Formation energy and minimum direct gap of crystals that contain magnesium

The table holds calculated formation energy and minimum direct gap of 20 crystals that contain magnesium. Method: PBE. Program: GPAW. Limitation: the calculations do not establish that each crystal can be made. Some are purely hypothetical.

| crystal | formation energy (eV/atom) | minimum direct gap (eV) |
|---|---|---|
| Rb3NaMg4F12 (Im-3m) | −3.210 | 6.7 |
| MgHfTa2O8 (P2) | −3.000 | 3.9 |
| MgTi2O5 (Cmcm) | −2.982 | 2.8 |
| MgHfTa2O8 (C2) | −2.928 | 3.9 |
| BaSrMgWO6 (F-43m) | −2.720 | 2.9 |
| Ba3Mg2HgB3O9F3 (R3) | −2.692 | 2.9 |
| MgV2O6 (C2/m) | −2.409 | 2.6 |
| Mg2SiGeO6 (Cm) | −2.251 | 3.2 |
| Mg3CdO4 (Cm) | −2.188 | 1.8 |
| Mg2VInO6 (Cc) | −2.181 | 2.2 |
| MgZn7O8 (P3m1) | −1.570 | 0.9 |
| Mg2SeS (R-3m) | −1.333 | 2.6 |
| Mg2NbAlS6 (R3) | −1.097 | 1.2 |
| Mg2TeS (R-3m) | −1.051 | 1.0 |
| MgZn2S3 (P3m1) | −1.018 | 2.2 |
| BaMg2Sb2 (P-3m1) | −0.783 | 1.4 |
| Mg5HgTe6 (P3m1) | −0.761 | 0.9 |
| MgPb2Se2S (P-3m1) | −0.756 | 0.6 |
| Mg2Zn3Hg3S8 (P3m1) | −0.706 | 0.5 |
| MgZn5Te6 (Cm) | −0.523 | 1.2 |

Where the minimum direct gap is larger, the formation energy is mostly lower. Compare BaMg2Sb2 and MgZn7O8. For BaMg2Sb2, the minimum direct gap is 1.4 eV, for MgZn7O8 it is 0.9 eV. So the minimum direct gap of BaMg2Sb2 is larger. But the formation energy of BaMg2Sb2, −0.783 eV/atom, is higher than that of MgZn7O8, −1.570 eV/atom. A further exception follows. Mg2SiGeO6 has a larger minimum direct gap than MgTi2O5 (3.2 eV against 2.8 eV). Its formation energy is higher (−2.251 eV/atom against −2.982 eV/atom). The minimum direct gap is largest for Rb3NaMg4F12 (6.7 eV) and smallest for Mg2Zn3Hg3S8 (0.5 eV). Split the table by whether the crystals contain tellurium. The 3 that do have a mean minimum direct gap of 1.0 eV. The others have a mean of 2.5 eV.